**A survey of point defects in crystals that contain platinum: computed outward shift of the neighbours and maximum atomic spin moment**

Gathered in the table are 7 point defects in crystals that contain platinum, together with their outward shift of the neighbours and maximum atomic spin moment as calculated with VASP using PBE.

```
crystal,crystal structure,defect,mean outward shift of neighbours (Å),max. spin moment of an atom (μB)
Fe2Co3Pt3,P-4m2,"Co vacancy (next to 4 Co, 4 Fe and 4 Pt), cell of 31 atoms",-0.01,3.0
Fe6NiPt,P4/mmm,"Fe vacancy (next to 10 Fe and 4 Pt), cell of 31 atoms",-0.02,2.9
Co2PdPt,Cmmm,"Pd vacancy, cell of 31 atoms",-0.06,1.9
Ni2Pt,CdI2 type,"Ni vacancy, cell of 26 atoms",-0.02,0.8
Rb2PtBr6,Fm-3m,"Pt vacancy, cell of 35 atoms",0.16,0.4
CaPtO3,Cmcm,"Pt vacancy, cell of 29 atoms",0.17,0.2
Rb2PtS2,Immm,"Pt vacancy, cell of 34 atoms",0.32,0.2
```

The largest outward shift of the neighbours in the set belongs to the Pt vacancy in Rb2PtS2 (0.32 Å), and the smallest to the Pd vacancy in Co2PdPt (−0.06 Å). On the whole, the maximum atomic spin moment and the outward shift of the neighbours move in opposite directions: where the maximum atomic spin moment is larger, the outward shift of the neighbours is usually smaller. One pair that goes against it is the Co vacancy in Fe2Co3Pt3 and the Pd vacancy in Co2PdPt. Although the Co vacancy in Fe2Co3Pt3 has the larger maximum atomic spin moment, 3.0 μB compared with 1.9 μB, its outward shift of the neighbours of −0.01 Å is larger than the −0.06 Å of the Pd vacancy in Co2PdPt.